# Crystals that contain chromium: mean nearest-neighbour distance and density

The 7 crystals that contain chromium in the table below were treated with PBE in Quantum ESPRESSO, and their calculated mean nearest-neighbour distance and density are listed.

| crystal | mean nearest-neighbour distance (Å) | density (g/cm³) |
|---|---|---|
| Ba2CrSi2O8 (P4bm) | 1.7967 | 4.360 |
| MgCr2O4 (Cmcm) | 1.9937 | 4.774 |
| NbCr2 (P6_3/mmc) | 2.5677 | 7.798 |
| CrMoB2 (I4_1md) | 2.0291 | 7.480 |
| CrSi2 (P6_222) | 2.4716 | 5.040 |
| ScCrO3 (R3c) | 2.0052 | 4.476 |
| Cr2MoN3 (P-62m) | 2.0715 | 7.590 |

The highest density in the table is that of NbCr2 (7.798 g/cm³), and the lowest is that of Ba2CrSi2O8 (4.360 g/cm³). A larger mean nearest-neighbour distance is, on the whole, accompanied by a higher density. CrSi2 and CrMoB2 depart from this pattern: with 2.4716 Å against 2.0291 Å, CrSi2 has the larger mean nearest-neighbour distance, yet its density of 5.040 g/cm³ is lower than the 7.480 g/cm³ found for CrMoB2. CrMoB2 and ScCrO3 have almost the same mean nearest-neighbour distance (2.0291 Å and 2.0052 Å) but clearly different values of the density (7.480 g/cm³ and 4.476 g/cm³).